VASP 6.6.1 calculations with PBE+rVV10L give the density of states near the Fermi level and net spin moment per atom listed here for 7 crystals that contain iron. The structures used here are PBEsol relaxations. The mean atomic mass is not a calculated result. It follows from the formula. These calculations do not show whether all of these crystals can be made. Some exist only on paper.

```
crystal      structure  DOS within 0.2 eV of the Fermi level (states/eV per atom)  net moment per atom (μB)  mean atomic mass (u)
TaFeGe           P-62m                                                        0.8                      0.05                103.14
Zn3FeNi3Ge        P4mm                                                        0.7                      0.39                 62.59
FeNi3Ir3Ge        P4mm                                                        1.0                      0.43                110.15
FeCu2GeS4        I-42m                                                        0.3                      0.48                 47.98
CrFeGe           P-62m                                                        0.8                      0.92                 60.16
Fe3Ge       Cu3Au type                                                        0.7                      1.57                 60.04
FeCo              Cmmm                                                        0.9                      2.15                 57.39
```

The largest net spin moment per atom belongs to FeCo (2.15 μB), the smallest to TaFeGe (0.05 μB). A lower mean atomic mass is mostly found in crystals whose net spin moment per atom is larger. An exception: Fe3Ge has a larger net spin moment per atom than FeCu2GeS4 (1.57 μB against 0.48 μB), while its mean atomic mass is higher (60.04 u against 47.98 u).